Calculations with PBEsol in the unnamed code gave the change in volume per atom, maximum gap near the Fermi level and distance to the site's neighbours of the 14 point defects in crystals that contain tin in this table.

| crystal | crystal structure | defect | change in volume (%) | max. gap near the Fermi level (eV) | mean distance to neighbours (Å) |
|---|---|---|---|---|---|
| AlAgSnTe4 | I-4 | Zn-doped, cell of 35 atoms | −1.261 | 0.3 | 2.65 |
| Sn2S3 | Pnma | 12.5% Bi | 1.902 | 0.3 | 2.76 |
| CdAg2SnSeS3 | Cm | 8.33% Cl | 1.301 | 0.3 | 2.74 |
| SnO2 | rutile | 12.5% As | 15.675 | 0.4 | 2.38 |
| BeSnAs2 | I-42d | 25% In | −0.376 | 0.6 | 2.62 |
| SnS2 | Fd-3m | Te-doped, cell of 48 atoms | 1.305 | 0.7 | 2.86 |
| CdSnO3 | Pnma | 25% Bi | 4.016 | 0.8 | 2.20 |
| SrSnO3 | Imma | 16.7% S | 12.267 | 1.1 | 2.48 |
| Al4SnO8 | C2/m | 12.5% Pb | 7.655 | 1.6 | 2.28 |
| ZnSnO3 | R-3 | 25% Ta | 1.021 | 1.6 | 2.02 |
| SiGe2SnO8 | Cmm2 | 25% Ga | 1.083 | 2.0 | 1.98 |
| Rb2SnCl6 | Fm-3m | Al-doped, cell of 36 atoms | −2.158 | 2.4 | 2.31 |
| Al2Ga2SnO8 | C2/m | 4.17% Cl | 4.633 | 2.5 | 2.43 |
| MgSnO3 | R-3 | 25% Al | −3.724 | 3.0 | 1.95 |

Crystals with a larger maximum gap near the Fermi level mostly have a smaller distance to the site's neighbours. An exception: Al2Ga2SnO8 with 4.17% Cl has a larger maximum gap near the Fermi level than CdSnO3 with 25% Bi (2.5 eV against 0.8 eV), and still its distance to the site's neighbours of 2.43 Å is larger than that of CdSnO3 with 25% Bi, 2.20 Å. For the 3 crystals that contain sulfur, the mean maximum gap near the Fermi level is 0.4 eV. For the rest it is 1.5 eV.